**Volume per atom, lattice parameter c and band gap of crystals of space group Cm that contain fluorine**

For 7 crystals of space group Cm that contain fluorine, we calculated the volume per atom, lattice parameter c and band gap with PBE+D3(BJ), using the unnamed plane-wave code, and collect the results here.

| crystal | volume per atom (Å³) | c (Å) | band gap (eV) |
|---|---|---|---|
| Ta2NiP3F3 | 16.03 | 8.7168 | 0.18 |
| Ta2CuP3F3 | 16.27 | 8.7406 | 0.00 |
| Ta2PdP3F3 | 15.96 | 9.3275 | 0.32 |
| Ta2PtP3F3 | 16.06 | 9.3618 | 0.48 |
| AsP3H16F4 | 23.38 | 10.1299 | 5.11 |
| AsPH8F2 | 24.06 | 10.3175 | 5.02 |
| As3PH16F4 | 24.76 | 10.3302 | 4.96 |

Looking across the table, lattice parameter c and band gap mostly move together, a larger lattice parameter c usually meaning a larger band gap. Despite a lattice parameter c of 10.3302 Å, larger than the 10.1299 Å of AsP3H16F4, As3PH16F4 has a band gap of 4.96 eV, which is smaller than the 5.11 eV of AsP3H16F4. Taken as a group, the 4 crystals that contain tantalum have a mean band gap of 0.24 eV, while the others have one of 5.03 eV. The series Ta2NiP3F3 0.18 eV, Ta2PdP3F3 0.32 eV, Ta2PtP3F3 0.48 eV shows the band gap going up at each step down the group.